A table of density, band gap and mean nearest-neighbour distance for crystals that contain oxygen

In this section we turn to 16 crystals that contain oxygen, whose density, band gap and mean nearest-neighbour distance were calculated with PBEsol using VASP 6.6.1 and are set out in the table below. The mean atomic mass is listed alongside the calculated values, although it follows simply from the composition given by the formula.

<table>
<tr><th>crystal</th><th>density (g/cm³)</th><th>band gap (eV)</th><th>mean nearest-neighbour distance (Å)</th><th>mean atomic mass (u)</th></tr>
<tr><td>AgSbTeO (P3m1)</td><td>7.34</td><td>0.0</td><td>2.4324</td><td>93.3</td></tr>
<tr><td>AuSbO2 (R-3m)</td><td>8.55</td><td>0.0</td><td>2.0844</td><td>87.7</td></tr>
<tr><td>HfO2 (P3_121)</td><td>4.79</td><td>4.5</td><td>1.9360</td><td>70.2</td></tr>
<tr><td>Ba2In2O5 (I4/mmm)</td><td>6.42</td><td>0.0</td><td>2.2643</td><td>64.9</td></tr>
<tr><td>MgZn3Hg2O6 (C2)</td><td>7.35</td><td>0.0</td><td>2.0219</td><td>59.8</td></tr>
<tr><td>BaSrTiPbO6 (F-43m)</td><td>6.97</td><td>1.7</td><td>2.1594</td><td>57.6</td></tr>
<tr><td>AlGa3Pb2O8 (P1)</td><td>6.22</td><td>3.6</td><td>1.8785</td><td>55.6</td></tr>
<tr><td>Sr3Hf2TiO9 (P4/mmm)</td><td>6.83</td><td>1.8</td><td>2.1559</td><td>54.1</td></tr>
<tr><td>LiBiO3 (R3)</td><td>6.98</td><td>0.0</td><td>2.0535</td><td>52.8</td></tr>
<tr><td>Ca2MgCd2HgO6 (Cm)</td><td>5.73</td><td>0.8</td><td>2.1768</td><td>52.2</td></tr>
<tr><td>AlIn5WO12 (P1)</td><td>7.19</td><td>2.3</td><td>1.9749</td><td>51.4</td></tr>
<tr><td>ScTaSi2O8 (I-4m2)</td><td>5.47</td><td>3.7</td><td>1.7040</td><td>34.2</td></tr>
<tr><td>Rb2KVO8 (I-42m)</td><td>3.55</td><td>1.1</td><td>1.8150</td><td>32.4</td></tr>
<tr><td>ZrTi3O8 (P2/m)</td><td>4.59</td><td>2.0</td><td>1.9693</td><td>30.2</td></tr>
<tr><td>Mn3PO7 (R3m)</td><td>4.05</td><td>0.0</td><td>1.7093</td><td>28.0</td></tr>
<tr><td>NaPH4O5 (P2_1/m)</td><td>2.18</td><td>5.4</td><td>1.2762</td><td>12.5</td></tr>
</table>

Comparing the mean atomic mass with the density, one finds that the two mostly rise together, a higher mean atomic mass going with a higher density in most of the table. Compare HfO2 and AlIn5WO12. Although the mean atomic mass of HfO2 is higher (70.2 u against 51.4 u), its density (4.79 g/cm³) is lower than the 7.19 g/cm³ of AlIn5WO12. The lower density of HfO2 may seem surprising, given that its atoms are heavier than those of AlIn5WO12. The explanation lies wholly in the volume per atom, which is 24.3 Å³ for HfO2 and only 11.9 Å³ for AlIn5WO12, and density is the mean atomic mass divided by this volume. The densities range from 2.18 g/cm³ for NaPH4O5 up to 8.55 g/cm³ for AuSbO2. Calculations of this kind do not show whether all of these crystals can actually be made, and some of them exist only on paper.